The table below lists the transverse speed of sound, volume per atom and shear modulus of 7 crystals that contain sulfur, all calculated with r2SCAN in VASP 6.6.1.

| crystal | transverse speed of sound (km/s) | volume per atom (Å³) | shear modulus (GPa) |
|---|---|---|---|
| Ba5Se4S (Immm) | 2.2 | 35.953 | 23.4 |
| Pb4TeSe2S (Pmmm) | 1.9 | 29.907 | 28.8 |
| Sn3TeSeS (P3m1) | 1.8 | 28.367 | 18.2 |
| Ga4Si2SeS (I-4) | 3.1 | 22.283 | 39.5 |
| In4SeC2S (I-4) | 2.6 | 21.422 | 38.4 |
| MgS (NiAs type) | 4.3 | 17.585 | 49.4 |
| Pt4Se3S (Pm-3m) | 1.8 | 17.555 | 39.1 |

Crystals with a higher shear modulus tend to have a smaller volume per atom, though this is a tendency and not a strict rule. Take Ba5Se4S (shear modulus 23.4 GPa, volume per atom 35.953 Å³) and Sn3TeSeS (shear modulus 18.2 GPa, volume per atom 28.367 Å³). The first has the higher shear modulus, but its volume per atom is larger, which goes against the trend.